For 9 point defects in crystals that contain oxygen, the change in volume per atom and maximum gap near the Fermi level were calculated with vdW-DF3-opt1 in Quantum ESPRESSO and are given in the table.

```
crystal   crystal structure                      defect  change in volume (%)  max. gap near the Fermi level (eV)
Bi2S2O               P4/nmm                     12.5% P                   0.3                                 0.6
ZrSiO4             I4_1/amd  Hf-doped, cell of 48 atoms                  -0.2                                 4.7
SrTiO3     cubic perovskite  Ge-doped, cell of 40 atoms                  -1.0                                 2.0
InGaZnO4                R3m  Se-doped, cell of 28 atoms                   0.6                                 1.7
CaMoO4               I4_1/a  Se-doped, cell of 24 atoms                   7.9                                 1.8
TiO2               P4_2/mnm   Y-doped, cell of 24 atoms                   5.8                                 2.0
In2O3                  R-3c  Bi-doped, cell of 40 atoms                   1.7                                 1.0
GaInO3             P6_3/mmc                      25% Pb                   3.0                                 0.4
GeO2               P4_2/mnm  Ta-doped, cell of 48 atoms                   2.8                                 1.3
```

Among the crystals listed, the change in volume per atom is largest for Se-doped CaMoO4 at 7.9 % and smallest for Ge-doped SrTiO3 at -1.0 %. The maximum gap near the Fermi level and the change in volume per atom do not appear to be related in any clear way here.